**Data on films with (010) faces: band gap, electron affinity and ionisation energy**

Each of the 9 films with (010) faces below appears with its band gap, electron affinity and ionisation energy, computed with r2SCAN in the unnamed code. The crystal structures were relaxed with PBE before these calculations.

```
crystal          crystal structure             film  band gap (eV)  electron affinity (eV)  ionisation energy (eV)
ZrO2(010)                   P2_1/c           10.5 Å           2.50                     1.3                   3.770
K2Au2GeSe4(010)               Fddd            7.0 Å           2.15                     3.2                   5.349
SiGe(010)                     Amm2  9.9 Å, H-capped           1.24                     3.4                   4.627
Ta2O5(010)                    Pmmn            6.6 Å           2.43                     3.5                   5.914
Na3ScCl6(010)               P2_1/c           14.4 Å           3.79                     3.6                   7.432
In5As2P3(010)                   Cm            8.6 Å           1.34                     4.0                   5.338
Nb2Se3(010)                 P2_1/m            5.2 Å           0.41                     4.4                   4.858
GaIn3N4(010)                    Cm            7.0 Å           0.87                     4.7                   5.580
Al2AsP(010)                     Cm            6.0 Å           0.61                     5.1                   5.681
```

There is a tendency for the band gap to be smaller where the electron affinity is larger. For Na3ScCl6(010) and K2Au2GeSe4(010), the tendency is reversed. Although Na3ScCl6(010) has the larger electron affinity (3.6 eV against 3.2 eV), its band gap of 3.79 eV is larger than that of K2Au2GeSe4(010), 2.15 eV. At 3.79 eV, the band gap of Na3ScCl6(010) is the largest in the table, while Nb2Se3(010) has the smallest, 0.41 eV.